# Band gap and effective electron mass of crystals that contain titanium

This table gathers calculated values of band gap and effective electron mass for 12 crystals that contain titanium. The calculations used PBE+U and were run in SIESTA. The geometries used here come from earlier relaxations with PBE. Unlike the other columns, the mean atomic mass follows from the composition.

| crystal | structure | band gap (eV) | mean atomic mass (u) | electron mass (mₑ) |
|---|---|---|---|---|
| TiSiN2O | Cm | 2.45 | 23.99 | 2.0 |
| TiGeO4 | Pmn2_1 | 1.75 | 30.75 | 0.5 |
| TiGe2O6 | C2 | 3.96 | 32.12 | 1.3 |
| Zr2TiSiO8 | I-4 | 3.40 | 32.20 | 2.8 |
| TiZn2GeO6 | R3 | 2.96 | 34.73 | 0.4 |
| Sr2CaTi2O7 | I4mm | 2.31 | 35.25 | 0.7 |
| HfTi2VO8 | Cm | 1.55 | 37.76 | 2.5 |
| SrTi2SnO6 | P4mm | 1.65 | 39.81 | 1.0 |
| BaSrTi2O6 | P4mm | 2.17 | 41.67 | 0.7 |
| Sr2HfTiO6 | P4mm | 2.86 | 49.76 | 0.7 |
| ZrTi2Pb3O9 | Pm | 2.46 | 63.50 | 0.3 |
| ZrTiPb2O6 | Amm2 | 2.28 | 64.95 | 0.3 |

Here the band gap and the mean atomic mass appear largely unrelated. TiGe2O6 shows the largest band gap in the table, at 3.96 eV, while HfTi2VO8 shows the smallest, at 1.55 eV. For TiSiN2O and ZrTi2Pb3O9, the band gap is almost the same (2.45 eV and 2.46 eV), while the mean atomic mass differs markedly (23.99 u and 63.50 u).